**Point defects in crystals that contain nitrogen and their calculated defect formation energy and gap between filled and empty levels**

The entries in the table are the defect formation energy and gap between filled and empty levels of 7 point defects in crystals that contain nitrogen, computed with r2SCAN in VASP.

| crystal | crystal structure | defect | defect formation energy (eV) | gap between filled and empty levels (eV) |
|---|---|---|---|---|
| Si5GeN8 | Pm | Si interstitial, cell of 29 atoms | 6.635 | 1.3 |
| Si3Ge3N8 | P3 | Ge vacancy (site 1 of 2), cell of 27 atoms | 9.316 | 0.2 |
| AlIn5N6 | P3m1 | In vacancy (site 1 of 5), cell of 35 atoms | 6.421 | 0.1 |
| InN | rock salt | F interstitial, cell of 33 atoms | 1.801 | 0.0 |
| GaAl3N4 | P3m1 | N vacancy (site 4 of 4), cell of 31 atoms | 6.537 | 0.0 |
| ScInN2 | Pmm2 | N vacancy (site 2 of 6), cell of 23 atoms | 3.521 | 0.0 |
| Sc3AlN4 | R-3m | N vacancy (next to 3 Al and 3 Sc), cell of 31 atoms | 3.711 | 0.0 |

If the crystals are compared in pairs, the one with the larger gap between filled and empty levels mostly has the higher defect formation energy too. An exception is found in the Si interstitial in Si5GeN8 and the Ge vacancy in Si3Ge3N8, where the crystal with the larger gap between filled and empty levels, the Si interstitial in Si5GeN8 (1.3 eV against 0.2 eV), has the lower defect formation energy, 6.635 eV against 9.316 eV. The defect formation energy ranges from 1.801 eV for the F interstitial in InN to 9.316 eV for the Ge vacancy in Si3Ge3N8.

Each defect is neutral, and its energy is given for atoms exchanged with the pure elements.